For 7 crystals of space group Pmn2_1 that contain oxygen, the volumes per atom were calculated with SevenNet-l3i5 using SevenNet. The results are tabulated below. Unlike the other columns, the mean atomic mass came from the formula rather than from the calculations.

| crystal | volume per atom (Å³) | mean atomic mass (u) |
|---|---|---|
| LaTaO4 | 24.6 | 64 |
| HfWO5 | 14.7 | 63 |
| YTaO4 | 22.4 | 56 |
| WSnO5 | 14.6 | 55 |
| GeSnO4 | 11.2 | 43 |
| TiSnO4 | 11.7 | 38 |
| Na2CoGeO4 | 13.8 | 30 |

The largest volume per atom in the table belonged to LaTaO4 (24.6 Å³), the smallest to GeSnO4 (11.2 Å³). A higher mean atomic mass tended to go with a larger volume per atom. GeSnO4 (mean atomic mass 43 u, volume per atom 11.2 Å³) and Na2CoGeO4 (mean atomic mass 30 u, volume per atom 13.8 Å³) did not fit: the crystal with the higher mean atomic mass had the smaller volume per atom. YTaO4 and WSnO5 had nearly the same mean atomic mass (56 u and 55 u) but clearly different volumes per atom (22.4 Å³ and 14.6 Å³).